On the elastic constant C44 and volume per atom of crystals of two elements

For 21 crystals of two elements, the elastic constant C44 and volume per atom were computed with GPAW 26.7.0 using PW91. The values are collected in the table below.

```json
[
  {"crystal": "CdTe", "structure": "wurtzite", "C44 (GPa)": 11.3, "volume per atom (Å³)": 35.80},
  {"crystal": "NiMo3", "structure": "Cu3Au type", "C44 (GPa)": 133.6, "volume per atom (Å³)": 14.49},
  {"crystal": "BN", "structure": "wurtzite", "C44 (GPa)": 332.8, "volume per atom (Å³)": 5.95},
  {"crystal": "LiAl3", "structure": "Cu3Au type", "C44 (GPa)": 36.8, "volume per atom (Å³)": 16.44},
  {"crystal": "InSb", "structure": "zinc blende", "C44 (GPa)": 26.3, "volume per atom (Å³)": 35.98},
  {"crystal": "InAs", "structure": "zinc blende", "C44 (GPa)": 33.9, "volume per atom (Å³)": 29.41},
  {"crystal": "ZnTe", "structure": "zinc blende", "C44 (GPa)": 30.4, "volume per atom (Å³)": 29.22},
  {"crystal": "NiSi2", "structure": "fluorite", "C44 (GPa)": 67.0, "volume per atom (Å³)": 13.53},
  {"crystal": "SnSe", "structure": "rock salt", "C44 (GPa)": 19.0, "volume per atom (Å³)": 27.66},
  {"crystal": "YPt3", "structure": "Cu3Au type", "C44 (GPa)": 87.2, "volume per atom (Å³)": 17.52},
  {"crystal": "YPb3", "structure": "Cu3Au type", "C44 (GPa)": 18.1, "volume per atom (Å³)": 29.11},
  {"crystal": "SnTe", "structure": "rock salt", "C44 (GPa)": 16.4, "volume per atom (Å³)": 32.68},
  {"crystal": "NaF", "structure": "rock salt", "C44 (GPa)": 27.2, "volume per atom (Å³)": 12.77},
  {"crystal": "AlN", "structure": "wurtzite", "C44 (GPa)": 111.6, "volume per atom (Å³)": 10.67},
  {"crystal": "Li3In", "structure": "Fm-3m", "C44 (GPa)": 27.2, "volume per atom (Å³)": 18.37},
  {"crystal": "ZnS", "structure": "zinc blende", "C44 (GPa)": 46.5, "volume per atom (Å³)": 20.08},
  {"crystal": "YSe", "structure": "rock salt", "C44 (GPa)": 14.6, "volume per atom (Å³)": 23.89},
  {"crystal": "AlSb", "structure": "wurtzite", "C44 (GPa)": 23.3, "volume per atom (Å³)": 29.92},
  {"crystal": "NaH", "structure": "rock salt", "C44 (GPa)": 22.6, "volume per atom (Å³)": 14.06},
  {"crystal": "Li3Pb", "structure": "Fm-3m", "C44 (GPa)": 31.9, "volume per atom (Å³)": 18.80},
  {"crystal": "SnS", "structure": "rock salt", "C44 (GPa)": 20.5, "volume per atom (Å³)": 24.79}
]
```

Crystals with a higher elastic constant C44 tend to have a smaller volume per atom. Counter to this trend, the elastic constant C44 of InSb (26.3 GPa) is higher than that of YSe (14.6 GPa), and yet the volume per atom of InSb (35.98 Å³) is larger than that of YSe (23.89 Å³). At the upper end of the elastic constant C44 values stands BN with 332.8 GPa. The lower end is held by CdTe, with 11.3 GPa. Down the group, the elastic constant C44 declines without interruption: SnS 20.5 GPa, SnSe 19.0 GPa, SnTe 16.4 GPa.